# Table of defect formation energy, outward shift of the neighbours and maximum shift of a host atom for point defects in crystals that contain iridium

Listed here are the defect formation energy, outward shift of the neighbours and maximum shift of a host atom of 17 point defects in crystals that contain iridium, each value calculated with PET-OMat-S in UPET 0.3.1.

| crystal | crystal structure | defect | defect formation energy (eV) | mean outward shift of neighbours (Å) | max. shift of a host atom (Å) |
|---|---|---|---|---|---|
| PtIrMo6 | Pm-3 | Ir vacancy, cell of 31 atoms | 3.38 | -0.04 | 0.0 |
| SrIr2 | cubic Laves | Ir vacancy, cell of 23 atoms | 0.53 | 0.12 | 0.2 |
| Ni2PtIrSi4 | Pm | Ni-on-Pt antisite, cell of 32 atoms | 0.45 | -0.06 | 0.2 |
| Al2PtIr | P4/mmm | Ir-on-Al antisite, cell of 32 atoms | 2.10 | 0.01 | 0.2 |
| Al4CoCu2Ir | Cmm2 | Ir vacancy, cell of 31 atoms | 3.12 | -0.02 | 0.1 |
| TiIrO4 | I-4m2 | Ti vacancy, cell of 29 atoms | 8.22 | 0.21 | 0.4 |
| Al3NiPtIr | P4mm | Al vacancy (next to 6 Al, 4 Ir and 4 Ni), cell of 23 atoms | 2.40 | -0.02 | 0.1 |
| Hf4Ti3IrSi8 | Pm | Hf-on-Ti antisite (site 1 of 3), cell of 32 atoms | -0.04 | 0.05 | 0.1 |
| CeIr2Si2 | P4/nmm | Si vacancy (4-fold site), cell of 29 atoms | 2.01 | -0.16 | 0.2 |
| TaCo4Ir | F-43m | Ir vacancy, cell of 23 atoms | 2.88 | 0.00 | 0.0 |
| PtIr | R-3m | Pt-on-Ir antisite, cell of 32 atoms | -0.28 | 0.02 | 0.0 |
| Zn11Ir2 | I-43m | Zn vacancy (12-fold site), cell of 25 atoms | 0.31 | -0.11 | 0.3 |
| In2Ir | antifluorite | Ir-on-In antisite, cell of 24 atoms | 1.20 | -0.15 | 0.1 |
| Ti2PdIrSi4 | Pm | Pd vacancy, cell of 31 atoms | 1.71 | -0.16 | 0.6 |
| Ni3IrSi4 | Pm | Ir-on-Ni antisite (site 2 of 3), cell of 32 atoms | -0.43 | 0.04 | 0.1 |
| Ti3Ir3Si2Ge | P-6 | Ir-on-Si antisite (next to 6 Ir and 3 Ti), cell of 27 atoms | 1.25 | 0.05 | 0.5 |
| CoIrSi4 | R-3m | Si-on-Co antisite, cell of 24 atoms | 2.69 | 0.16 | 0.2 |

In these data the outward shift of the neighbours shows no clear dependence on the defect formation energy.